For 7 crystals with the rutile structure, the elastic constant C13, elastic constant C33, lattice parameter a and Young's modulus were calculated with PBE in VASP. The results follow.

| crystal | C13 (GPa) | C33 (GPa) | a (Å) | Young's modulus (GPa) |
|---|---|---|---|---|
| SiO2 | 176.4 | 691.5 | 4.234 | 484.25 |
| NbO2 | 166.2 | 346.3 | 4.959 | 260.91 |
| GeO2 | 150.0 | 495.5 | 4.486 | 305.14 |
| VO2 | 145.4 | 441.0 | 4.588 | 298.13 |
| SnO2 | 127.3 | 374.7 | 4.832 | 216.58 |
| TeO2 | 119.0 | 247.5 | 5.096 | 133.15 |
| PbO2 | 98.7 | 233.8 | 5.083 | 114.01 |

Crystals with a larger lattice parameter a tend to have a lower elastic constant C33. The trend does not hold for TeO2 against PbO2. Although TeO2 has a larger lattice parameter a, 5.096 Å compared with 5.083 Å, its elastic constant C33 of 247.5 GPa is higher than the 233.8 GPa of PbO2. Replacing one element by the next member of its group raises the lattice parameter a at each step: SiO2 4.234 Å, GeO2 4.486 Å, SnO2 4.832 Å, PbO2 5.083 Å.